Table of densities of states near the Fermi level for crystals of space group Cmmm

Calculations with revPBE in GPAW gave the densities of states near the Fermi level shown here. The table contains 11 crystals of space group Cmmm. The crystal structures had been relaxed with PBEsol before these calculations. The column with the mean atomic mass comes from the formula alone.

```
crystal    mean atomic mass (u)  DOS within 0.2 eV of the Fermi level (states/eV per atom)
RhRu                     101.99                                                       1.68
NbRuO4                    43.00                                                       0.66
TiNbO4                    34.13                                                       0.57
NbVO4                     34.64                                                       0.54
CaZrPd2Pb                110.27                                                       0.51
TiTaSe4                   90.78                                                       0.51
TiTaO4                    48.80                                                       0.50
TiTaS4                    59.51                                                       0.47
NbAlSe2O2                 51.64                                                       0.39
TiIrO4                    50.68                                                       0.36
TaWSi4                    79.52                                                       0.23
```

The density of states near the Fermi level varies without a clear pattern when the crystals are compared by mean atomic mass. Among these crystals, the density of states near the Fermi level is highest for RhRu (1.68 states/eV per atom). It is lowest for TaWSi4 (0.23 states/eV per atom). In the series TiTaO4 0.50 states/eV per atom, TiTaS4 0.47 states/eV per atom, TiTaSe4 0.51 states/eV per atom, only one element changes, moving down its group. The density of states near the Fermi level rises at some steps and falls at others.